## Crystals that contain silicon, with calculated bulk modulus, density and minimum optical phonon frequency

Each row of the table is one of 10 crystals that contain silicon, and the columns give its bulk modulus, density and minimum optical phonon frequency. The numbers were calculated in UPET with PET-MAD-S 1.6.

```
crystal	structure	bulk modulus (GPa)	density (g/cm³)	min. optical phonon at Γ (cm⁻¹)
Si6GePb	P3m1	71.5	4.10	45.30
Si3Ge4Pb	P3m1	63.4	5.06	33.76
HfPtSi	Pnma	177.5	13.89	69.92
BaCaSi4	C222_1	56.8	3.44	70.44
WMoSi4	P4/nmm	196.4	8.16	96.35
W2MoSi3Ge3	I4mm	183.1	9.97	97.86
ZrVSi2	Pmc2_1	151.1	5.35	136.94
Si2PbN4	Pm	151.5	6.14	56.02
WMoSiC	Pmm2	261.3	10.28	121.26
NbMoSiC	R3m	220.1	7.05	184.22
```

As a rule, the bulk modulus is higher where the density is higher. This is a tendency, not a strict law. HfPtSi and NbMoSiC go against this tendency. HfPtSi has the higher density of the two (13.89 g/cm³ against 7.05 g/cm³), yet its bulk modulus (177.5 GPa) is lower than that of NbMoSiC (220.1 GPa).